Computed defect formation energy and outward shift of the neighbours of magnesium vacancies

The table holds calculated defect formation energy and outward shift of the neighbours. It covers 9 magnesium vacancies. The method is MACE-MPA-0, and the program is MACE.

<table>
<tr><th>crystal</th><th>crystal structure</th><th>defect</th><th>defect formation energy (eV)</th><th>mean outward shift of neighbours (Å)</th></tr>
<tr><td>Mg3Zn5O8</td><td>P3m1</td><td>Mg vacancy (site 3 of 3), cell of 47 atoms</td><td>6.9</td><td>0.281</td></tr>
<tr><td>MgZnO2</td><td>P3m1</td><td>Mg vacancy, cell of 35 atoms</td><td>6.5</td><td>0.261</td></tr>
<tr><td>Mg2ZnHgO4</td><td>P4/mmm</td><td>Mg vacancy, cell of 31 atoms</td><td>3.5</td><td>0.215</td></tr>
<tr><td>MgAlInO4</td><td>R3m</td><td>Mg vacancy, cell of 27 atoms</td><td>7.8</td><td>0.132</td></tr>
<tr><td>MgZnSe2</td><td>R-3m</td><td>Mg vacancy, cell of 27 atoms</td><td>3.0</td><td>0.104</td></tr>
<tr><td>Mg6SbAs3</td><td>Cm</td><td>Mg vacancy (site 1 of 6), cell of 29 atoms</td><td>1.5</td><td>0.066</td></tr>
<tr><td>Mg2Si</td><td>antifluorite</td><td>Mg vacancy, cell of 23 atoms</td><td>1.1</td><td>0.053</td></tr>
<tr><td>MgSc2Se4</td><td>spinel</td><td>Mg vacancy, cell of 27 atoms</td><td>2.9</td><td>0.000</td></tr>
<tr><td>Mg2Sn</td><td>P-62m</td><td>Mg vacancy (next to 6 Mg and 6 Sn), cell of 35 atoms</td><td>0.3</td><td>-0.026</td></tr>
</table>

The defect formation energy ranges from 0.3 eV for the Mg vacancy in Mg2Sn to 7.8 eV for the Mg vacancy in MgAlInO4. A higher defect formation energy tends to go with a larger outward shift of the neighbours.

Compare the Mg vacancy in MgAlInO4 with the Mg vacancy in MgZnO2. The defect formation energy of the Mg vacancy in MgAlInO4, 7.8 eV, is higher than the 6.5 eV of the Mg vacancy in MgZnO2. The outward shift of the neighbours of the Mg vacancy in MgAlInO4, 0.132 Å, is smaller than the 0.261 Å of the Mg vacancy in MgZnO2. This goes against the tendency. The 4 crystals that contain oxygen have a mean defect formation energy of 6.2 eV. The others have a mean of 1.8 eV.

Each defect energy assumes exchange of atoms with the pure elements. No charged defects are considered.